**Calculated outward shift of the neighbours and defect formation energy for point defects in crystals that contain gallium**

The table below lists outward shift of the neighbours and defect formation energy for 12 point defects in crystals that contain gallium. All values were calculated with SevenNet-0 in SevenNet 0.13.0.

```
crystal     crystal structure                                             defect  mean outward shift of neighbours (Å)  defect formation energy (eV)
TiGa3              Cu3Au type                Ti-on-Ga antisite, cell of 32 atoms                                   0.0                         1.311
BaGa6Ag                P4/mmm                       Ag vacancy, cell of 31 atoms                                  -0.2                         0.378
GaIn3As4                   Cm  As-on-In antisite (site 1 of 3), cell of 32 atoms                                  -0.1                         1.017
Ga2Te5                   I4/m         Te vacancy (3-fold site), cell of 27 atoms                                   0.0                         1.342
AlGa2In2P5                R3m          P vacancy (site 4 of 5), cell of 29 atoms                                  -0.3                         1.366
ScGaIn2N4                P3m1                       Sc vacancy, cell of 31 atoms                                   0.2                         9.066
GaInSb2                 P-4m2                Ga-on-Sb antisite, cell of 32 atoms                                  -0.1                         0.683
GaInO3               P6_3/mmc                In-on-Ga antisite, cell of 30 atoms                                   0.1                         1.060
GaAlP2                  I-42d                 P-on-Ga antisite, cell of 32 atoms                                   0.0                         1.392
GaGeTe                      –         Te-on-Ge antisite, sheet, cell of 24 atoms                                   0.3                         0.192
GaInAsP                   R3m                       Ga vacancy, cell of 27 atoms                                  -0.3                         2.237
GaP                      R-3m                        P vacancy, cell of 27 atoms                                  -0.2                         1.677
```

Knowing the defect formation energy of a crystal here tells you little about its outward shift of the neighbours. The defect formation energy hardly differs between the Te vacancy in Ga2Te5 and the P vacancy in AlGa2In2P5 (1.342 eV and 1.366 eV). The outward shift of the neighbours does: 0.0 Å for the Te vacancy in Ga2Te5, -0.3 Å for the P vacancy in AlGa2In2P5. The defect formation energy of the Sc vacancy in ScGaIn2N4 is the highest here, 9.066 eV. The defect formation energy of the Te-on-Ge antisite in GaGeTe is the lowest, 0.192 eV.